**Net spin moment per atom and density in crystals that contain cobalt, calculated values**

Listed below are 16 crystals that contain cobalt with their net spin moment per atom and density, all calculated in VASP with revTPSS.

```
crystal,structure,net moment per atom (μB),density (g/cm³)
Fe3Co2Pt,P4/mmm,2.052,11.182
Fe2CoSi,F-43m,1.244,7.758
FeCo,CsCl type,2.284,8.612
GaFe2Co,F-43m,1.299,8.879
Fe3Co2Pd,P4/mmm,2.053,9.159
MnCoS,half-Heusler,1.333,6.236
CoPt,CsCl type,1.178,15.979
Fe2CoNiB4,Pm,0.170,7.373
CoMo,CsCl type,1.083,9.742
Co2Cu4PdPt,P4mm,0.487,11.572
Fe2CoSn,F-43m,1.343,9.391
CoRh,R-3m,0.000,10.984
MnCoTe,half-Heusler,1.333,8.329
Fe2CoPb,F-43m,1.454,11.601
CoPt,R-3m,0.000,16.141
AlCo,CsCl type,0.000,6.349
```

Sorting the table by density leaves the net spin moment per atom without a clear pattern. A near match in density (11.182 g/cm³ for Fe3Co2Pt, 10.984 g/cm³ for CoRh) comes with a clear gap in net spin moment per atom (2.052 μB against 0.000 μB). Crystals that contain iron, 8 in number, average 1.487 μB in net spin moment per atom. The remaining ones average 0.677 μB.